# Crystals that contain manganese: density, maximum atomic spin moment and mean nearest-neighbour distance

For this report, 14 crystals that contain manganese were studied. Their density, maximum atomic spin moment and mean nearest-neighbour distance, as calculated with PBEsol in GPAW, are shown in the table. The column with the mean atomic mass follows from the formula alone and is not a calculated result.

| crystal | density (g/cm³) | max. spin moment of an atom (μB) | mean atomic mass (u) | mean nearest-neighbour distance (Å) |
|---|---|---|---|---|
| MnH4Cl2O2 (C2/m) | 2.33 | 4.4 | 18 | 1.3701 |
| MnBi2Se4 (C2/m) | 7.35 | 4.1 | 113 | 2.6842 |
| Mn2SeS (C2/m) | 5.33 | 3.9 | 55 | 2.5396 |
| MnTe (R-3m) | 6.71 | 3.9 | 91 | 2.8275 |
| MnCuSb (I-4m2) | 7.47 | 3.7 | 80 | 2.5883 |
| MnGaAgPt (F-43m) | 11.89 | 3.6 | 107 | 2.6865 |
| CaMn2CdBi4 (Pmm2) | 8.96 | 3.5 | 137 | 2.9709 |
| MnFeCo5Pt (Pmmm) | 11.01 | 2.6 | 75 | 2.4707 |
| TiMnPb2O6 (Fm-3m) | 8.80 | 2.6 | 61 | 2.0753 |
| Mn2CuSn (Ama2) | 8.86 | 2.5 | 73 | 2.5387 |
| Mn2Fe3Co3 (Pmma) | 8.65 | 2.4 | 57 | 2.4110 |
| MnCoSi (P6_3/mmc) | 7.16 | 2.1 | 47 | 2.3334 |
| TiMn2Sn (Ama2) | 7.92 | 1.7 | 69 | 2.4979 |
| MnFeW2Si4 (Pmc2_1) | 9.41 | 1.1 | 74 | 2.3942 |

Among these crystals, the mean nearest-neighbour distance is largest for CaMn2CdBi4 (2.9709 Å) and smallest for MnH4Cl2O2 (1.3701 Å). Crystals with a higher mean atomic mass mostly have a larger mean nearest-neighbour distance as well, although this is a tendency and not a strict rule. An exception is MnFeW2Si4: its mean atomic mass is higher than that of Mn2SeS (74 u against 55 u), yet its mean nearest-neighbour distance is smaller (2.3942 Å against 2.5396 Å).